This covers 12 films that contain nitrogen. For each one the table gives electron affinity, ionisation energy, minimum direct gap and surface energy, calculated with r2SCAN in VASP.

```
crystal,crystal structure,film,electron affinity (eV),ionisation energy (eV),minimum direct gap (eV),surface energy (J/m²)
Sc2AlN3(001),I4/mmm,13.1 Å,2.6,3.119,0.5,1.075
KH2N(100),P4_2/ncm,7.4 Å,0.9,3.419,2.5,0.156
YSc2InN4(100),I4/mmm,11.6 Å,2.5,3.867,1.4,1.083
ScAlN2(010),Pna2_1,6.8 Å,1.8,4.755,3.0,1.898
GaInAsN(11-20),R3m,7.2 Å,4.5,4.813,0.5,-0.104
AlBN2(010),Cm,4.0 Å,3.4,4.928,1.5,2.805
MgCd2C3N6(010),C2/m,10.3 Å,2.5,5.125,2.9,0.611
GaIn5N6(10-10),P31m,5.2 Å,4.7,5.132,0.5,1.630
MgSiN2(010),Pna2_1,9.7 Å,2.2,5.667,3.7,2.187
NaNO2(110),Imm2,6.1 Å,3.0,6.066,3.1,0.167
SiN2(001),Pa-3,11.1 Å,2.2,6.110,4.0,2.512
BN(110),zinc blende,5.1 Å,3.5,6.712,4.0,2.851
```

The 3 crystals that contain indium have a mean minimum direct gap of 0.8 eV. The others average 2.8 eV. Minimum direct gap and ionisation energy tend to go together. Where the minimum direct gap is larger, the ionisation energy is usually higher too. GaIn5N6(10-10) and KH2N(100) are a counterexample. With 2.5 eV against 0.5 eV, KH2N(100) has the larger minimum direct gap. But its ionisation energy is lower: 3.419 eV, against 5.132 eV for GaIn5N6(10-10).